We report calculated formation energy and maximum atomic spin moment for 13 crystals that contain nickel. Calculations used PBE+U in VASP.

```
crystal              formation energy (eV/atom)  max. spin moment of an atom (μB)
Sr4Ni3F14 (P-62m)                         −3.39                              1.84
Ta2Ni4O9 (P-3c1)                          −2.23                              1.79
Rb2CoNi3F10 (P-1)                         −2.48                              2.80
Na4Li2NiO4 (P2_1/m)                       −1.54                              1.78
NiAuF3 (R-3)                              −1.55                              1.83
RbHfNiF7 (Cmcm)                           −3.44                              1.86
Gd2Ni4Si5 (Cmcm)                          −0.63                              6.99
NiAgSnO4 (Imma)                           −1.30                              1.69
NaNiSi3O8 (P-1)                           −2.67                              2.15
Ni3CuO2F6 (P2_1/c)                        −1.73                              1.87
RbNiCuF6 (C2/c)                           −2.28                              1.81
MnNiCuO4 (Cmcm)                           −1.18                              3.15
Sr2NiSn3O9 (Fmm2)                         −2.24                              1.79
```

The maximum atomic spin moment ranges from 1.69 μB for NiAgSnO4 to 6.99 μB for Gd2Ni4Si5. The data give no consistent trend linking formation energy to maximum atomic spin moment. RbHfNiF7 and Ni3CuO2F6 have nearly equal maximum atomic spin moment (1.86 μB and 1.87 μB) but clearly different formation energy (−3.44 eV/atom and −1.73 eV/atom).